Films with (11-20) faces that contain tellurium, calculated ionisation energy, electron affinity and band gap

For 9 films with (11-20) faces that contain tellurium, the table lists ionisation energy, electron affinity and band gap as calculated at the r2SCAN level in VASP.

```
crystal          crystal structure                    film  ionisation energy (eV)  electron affinity (eV)  band gap (eV)
Mg2TeSe(11-20)                   –  8 Å, Te at the surface                     6.3                    3.05           3.29
MgTe(11-20)               wurtzite                  11.5 Å                     6.1                    2.83           3.31
MgZn4Te5(11-20)                R3m                   4.3 Å                     5.7                    3.15           2.53
Zn3Te2Se(11-20)               P3m1                   6.4 Å                     5.6                    3.53           2.08
Zn4HgTe5(11-20)                R3m                   4.4 Å                     5.5                    3.29           2.26
ZnCdTe2(11-20)                P3m1                  11.0 Å                     5.5                    3.49           2.05
Hg5Te2S3(11-20)                R3m                   8.8 Å                     5.5                    4.30           1.15
Cd4TeS3(11-20)                R-3m                   7.8 Å                     5.2                    4.63           0.61
YTeCl(11-20)                P6_3mc                   6.4 Å                     5.2                    3.28           1.88
```

At the top end of band gap is MgTe(11-20) with 3.31 eV. At the bottom end is Cd4TeS3(11-20) with 0.61 eV. As a rule, a higher ionisation energy goes with a larger band gap in this table, with some exceptions. Mg2TeSe(11-20) goes against this. Its ionisation energy is higher than that of MgTe(11-20) (6.3 eV against 6.1 eV), yet its band gap is smaller (3.29 eV against 3.31 eV). The 3 crystals that contain magnesium have a mean band gap of 3.04 eV, against 1.67 eV for the others.